We calculated mean nearest-neighbour distance, band gap and surface energy for 8 films that contain yttrium. The runs used r2SCAN in VASP 6.6.1. Results are in the table.

| crystal | crystal structure | film | mean nearest-neighbour distance (Å) | band gap (eV) | surface energy (J/m²) |
|---|---|---|---|---|---|
| YAlO3(11-20) | R-3c | 7.9 Å | 1.9268 | 4.627 | 1.52 |
| YScInN3(010) | Imm2 | 9.5 Å | 2.2761 | 1.656 | 1.06 |
| YSc2InN4(100) | I4/mmm | 7.0 Å | 2.2671 | 1.390 | 1.12 |
| YN(001) | rock salt | 22.1 Å | 2.4049 | 0.566 | 1.14 |
| YTi2S4I(101) | P4/mmm | 4.1 Å | 2.4135 | 0.000 | 0.30 |
| YCuAs2(100) | P4/nmm | 3.9 Å | 2.5593 | 0.000 | 1.02 |
| YRu2Si2(100) | I4/mmm | 4.1 Å | 2.4494 | 0.000 | 2.36 |
| YGa3(111) | Cu3Au type | 7.3 Å | 2.8800 | 0.000 | 1.00 |

Crystals with a larger mean nearest-neighbour distance mostly have a smaller band gap. Compare YScInN3(010) and YSc2InN4(100). Mean nearest-neighbour distance: 2.2761 Å and 2.2671 Å. Band gap: 1.656 eV and 1.390 eV. So YScInN3(010) has the larger mean nearest-neighbour distance but the larger band gap.